### Minimum optical phonon frequency, band gap and mean nearest-neighbour distance of crystals of space group P3m1 that contain selenium from calculation

Calculations with VASP at the PBEsol level yielded the minimum optical phonon frequency, band gap and mean nearest-neighbour distance reported below for 8 crystals of space group P3m1 that contain selenium.

| crystal | min. optical phonon at Γ (cm⁻¹) | band gap (eV) | mean nearest-neighbour distance (Å) |
|---|---|---|---|
| CdHg2Se3 | 21.21 | 0.00 | 2.6506 |
| BeCd5Te4Se2 | 19.15 | 0.25 | 2.6435 |
| Cd3HgSe4 | 21.35 | 0.00 | 2.6415 |
| Mg3Cd3Se5S | 22.39 | 1.23 | 2.5623 |
| Hg6SeS5 | 17.22 | 0.00 | 2.5561 |
| Zn2CdSe2S | 41.18 | 1.11 | 2.4101 |
| ZnBeCdSe3 | 37.20 | 1.07 | 2.3637 |
| Be3Cd3SeS5 | 29.39 | 1.61 | 2.2309 |

In general, a larger band gap goes along with a smaller mean nearest-neighbour distance in this set. This trend does not hold for every pair, however. Of BeCd5Te4Se2 and Hg6SeS5, BeCd5Te4Se2 has the larger band gap (0.25 eV against 0.00 eV), yet its mean nearest-neighbour distance (2.6435 Å) is larger than that of Hg6SeS5 (2.5561 Å). A further exception concerns Mg3Cd3Se5S and ZnBeCdSe3: although Mg3Cd3Se5S has the larger band gap (1.23 eV against 1.07 eV), its mean nearest-neighbour distance of 2.5623 Å is larger than the 2.3637 Å found for ZnBeCdSe3.